## Point defects in crystals that contain tellurium: outward shift of the neighbours and gap between filled and empty levels

Here we collect calculated values of the outward shift of the neighbours and gap between filled and empty levels for 13 point defects in crystals that contain tellurium. Every value comes from PBEsol calculations run in VASP.

```
crystal      crystal structure                                                                                               defect  mean outward shift of neighbours (Å)  gap between filled and empty levels (eV)
Cd3HgTe3S                 P3m1                                                                   Te-on-S antisite, cell of 32 atoms                                 0.195                                     0.000
Pb6Te2Se3S                  Pm                                                    Se-on-Pb antisite (site 2 of 6), cell of 24 atoms                                 0.117                                     0.460
SnPb3TeSe2S               Pmmm                                                                   Pb-on-S antisite, cell of 32 atoms                                 0.108                                     0.000
GeSnTeSe                   R3m                                                                  Sn-on-Ge antisite, cell of 28 atoms                                 0.090                                     0.182
Mg3CdTeS3                 P3m1                                           Cd-on-Mg antisite (next to 1 S and 3 Te), cell of 32 atoms                                 0.056                                     0.749
SnPbTe2                   R-3m                                                                  Pb-on-Te antisite, cell of 28 atoms                                -0.043                                     0.000
BiSbTeSe2                    –                                                                  Sb vacancy, sheet, cell of 19 atoms                                -0.046                                     0.000
Zn2CdTe3                  P3m1                                                          Te vacancy (next to 4 Zn), cell of 23 atoms                                -0.054                                     0.971
BiSbTe2Se                   P1                                          Sb-on-Bi antisite (next to 4 Se and 2 Te), cell of 30 atoms                                -0.055                                     0.088
Zn6Te5S                  P-4m2                                                           Zn vacancy (site 2 of 3), cell of 23 atoms                                -0.194                                     0.000
ZnCdTe2                    R3m  Cd-on-Te antisite (next to 3 Cd and 1 Zn), −3% biaxial strain in the (0001) plane, cell of 28 atoms                                -0.196                                     0.411
Cd4Te3Se                 P-43m                                                                         Cd vacancy, cell of 31 atoms                                -0.281                                     0.000
InTe                         –                                                                  Te vacancy, sheet, cell of 35 atoms                                -0.405                                     0.665
```

The outward shift of the neighbours and the gap between filled and empty levels show no obvious connection across these crystals.